For 11 films that contain titanium, the table gives the work function and mean nearest-neighbour distance as calculated with PBE in Quantum ESPRESSO.

| crystal | crystal structure | film | work function (eV) | mean nearest-neighbour distance (Å) |
|---|---|---|---|---|
| Ti3MoN2(100) | Imm2 | 6.3 Å | 3.6 | 2.010 |
| TiCrN2(110) | P4/mmm | 6.3 Å | 3.4 | 2.063 |
| HfTi4N5(001) | I4/m | 6.5 Å | 2.8 | 2.071 |
| Zr3Ti2N5(100) | C2/m | 10.6 Å | 2.8 | 2.118 |
| Hf2Ti2CN(010) | Cmmm | 7.6 Å | 3.5 | 2.154 |
| TiSi2(100) | Fddd | 4.8 Å | 3.9 | 2.461 |
| TiNi3(0001) | P6_3/mmc | 14.6 Å | 5.0 | 2.488 |
| TiTaV3(110) | – | 8 Å, Ti at the surface | 3.7 | 2.523 |
| TiGe2(001) | Fddd | 8.8 Å | 3.9 | 2.619 |
| TiAl4(110) | C2/m | 9.0 Å | 4.2 | 2.692 |
| Ti3Sn(001) | Cmcm | 4.7 Å | 4.2 | 2.743 |

Crystals with a larger mean nearest-neighbour distance mostly have a larger work function as well. Zr3Ti2N5(100) and Ti3MoN2(100) break the tendency. The mean nearest-neighbour distance is larger for Zr3Ti2N5(100) (2.118 Å, against 2.010 Å), while the work function is smaller for Zr3Ti2N5(100) (2.8 eV, against 3.6 eV). For TiSi2(100) and TiNi3(0001), the mean nearest-neighbour distance is almost equal at 2.461 Å and 2.488 Å, whereas the work function comes to 3.9 eV and 5.0 eV.